Table of density, mean nearest-neighbour distance and formation energy for crystals that contain lithium

For 10 crystals that contain lithium, we calculated the density, mean nearest-neighbour distance and formation energy with r2SCAN+D3(BJ) in GPAW, and the results are gathered in the table below. Unlike the other columns, the mean atomic mass needs no calculation of the crystal. The formula fixes it.

| crystal | structure | density (g/cm³) | mean atomic mass (u) | mean nearest-neighbour distance (Å) | formation energy (eV/atom) |
|---|---|---|---|---|---|
| Li9PN2 | R-3m | 1.3 | 10.12 | 1.9902 | -0.478 |
| LiCl | rock salt | 2.2 | 21.20 | 2.5345 | -2.130 |
| LiMgN | half-Heusler | 2.5 | 15.08 | 2.1393 | -0.832 |
| Li4Al3GaC4 | P-43m | 3.2 | 18.87 | 2.1117 | -0.173 |
| KLi2Sb | Heusler | 3.2 | 43.68 | 3.0786 | -0.656 |
| Rb2LiInCl6 | Fm-3m | 3.3 | 50.54 | 2.7219 | -1.991 |
| CsRbLiInCl6 | F-43m | 3.5 | 55.28 | 2.7384 | -2.007 |
| Li3Ga2 | R-3m | 3.6 | 32.05 | 2.6383 | -0.368 |
| LiBiF4 | R-3m | 6.0 | 48.65 | 2.2131 | -2.627 |
| Li2TlSb | Heusler | 6.7 | 85.00 | 3.0167 | -0.489 |

Crystals with a higher density mostly have a higher mean atomic mass as well, although this is a tendency rather than a strict rule. Not every pair follows this. Although Li3Ga2 has a higher density than Rb2LiInCl6 (3.6 g/cm³ against 3.3 g/cm³), its mean atomic mass is lower (32.05 u against 50.54 u). Why is Rb2LiInCl6 less dense than Li3Ga2 when its atoms are heavier? Density is the mean atomic mass over the volume per atom, and the volume per atom of Rb2LiInCl6 is 25.61 Å³, against 14.61 Å³ for Li3Ga2. The larger volume fully accounts for the lower density. Among these crystals, Li2TlSb has the highest density, at 6.7 g/cm³, and Li9PN2 the lowest density, at 1.3 g/cm³.